Below are 6 point defects in crystals that contain aluminium with their density of states near the Fermi level and defect formation energy. All values were calculated with LDA using SIESTA 5.4.2.

```
crystal    crystal structure                        defect  DOS within 0.4 eV of the Fermi level (states/eV per atom)  defect formation energy (eV)
AlIn2SbP2              P-3m1  Al vacancy, cell of 23 atoms                                                       0.41                          2.20
Zr2AlC              P6_3/mmc  Zr vacancy, cell of 31 atoms                                                       0.54                          6.02
Al4CoIr               P4/mmm  Ir vacancy, cell of 23 atoms                                                       0.42                          3.09
NbAlN2                  R-3m  Nb vacancy, cell of 27 atoms                                                       0.25                          3.18
Ti4AlInC2              P-6m2   C vacancy, cell of 31 atoms                                                       0.47                          3.44
Al2Cu                 I4/mcm  Cu vacancy, cell of 23 atoms                                                       0.36                          1.12
```

The density of states near the Fermi level of the Zr vacancy in Zr2AlC is the highest in the table, at 0.54 states/eV per atom, and that of the Nb vacancy in NbAlN2 the lowest, at 0.25 states/eV per atom. The density of states near the Fermi level and the defect formation energy broadly move together: crystals with a higher density of states near the Fermi level generally have a higher defect formation energy. For the Al vacancy in AlIn2SbP2 and the Nb vacancy in NbAlN2 the order is different: the Al vacancy in AlIn2SbP2 has the higher density of states near the Fermi level (0.41 states/eV per atom versus 0.25 states/eV per atom), while its defect formation energy (2.20 eV) is lower than that of the Nb vacancy in NbAlN2 (3.18 eV).